We calculated the Young's modulus, formation energy and Debye temperature of 10 crystals that contain sulfur with PBEsol, running VASP 6.6.1, and the values are set out in the table below.

<table>
<tr><th>crystal</th><th>structure</th><th>Young's modulus (GPa)</th><th>formation energy (eV/atom)</th><th>elastic Debye temperature (K)</th></tr>
<tr><td>Hg5Se2S3</td><td>I-4m2</td><td>40.8</td><td>-0.18</td><td>154.59</td></tr>
<tr><td>In4Te3S3</td><td>P1</td><td>32.1</td><td>-0.37</td><td>167.56</td></tr>
<tr><td>Ba2Se3S</td><td>P1</td><td>34.7</td><td>-1.42</td><td>173.81</td></tr>
<tr><td>Mg2HgSe2S</td><td>I-4m2</td><td>41.6</td><td>-0.92</td><td>204.06</td></tr>
<tr><td>Pb4Se3S</td><td>Pm-3m</td><td>76.2</td><td>-0.53</td><td>209.24</td></tr>
<tr><td>AlInS2</td><td>Pmn2_1</td><td>54.1</td><td>-0.69</td><td>280.55</td></tr>
<tr><td>BaTiS3</td><td>P3m1</td><td>63.6</td><td>-1.39</td><td>283.51</td></tr>
<tr><td>Cd4S3O</td><td>Pm-3m</td><td>103.0</td><td>-0.55</td><td>313.31</td></tr>
<tr><td>Zn2BeSe2S</td><td>P3m1</td><td>87.1</td><td>-0.70</td><td>330.97</td></tr>
<tr><td>Be6Te5S</td><td>Cm</td><td>107.0</td><td>-0.44</td><td>360.32</td></tr>
</table>

The formation energy and the Debye temperature did not show any clear connection here. Of all the crystals listed, Hg5Se2S3 had the highest formation energy and Ba2Se3S the lowest.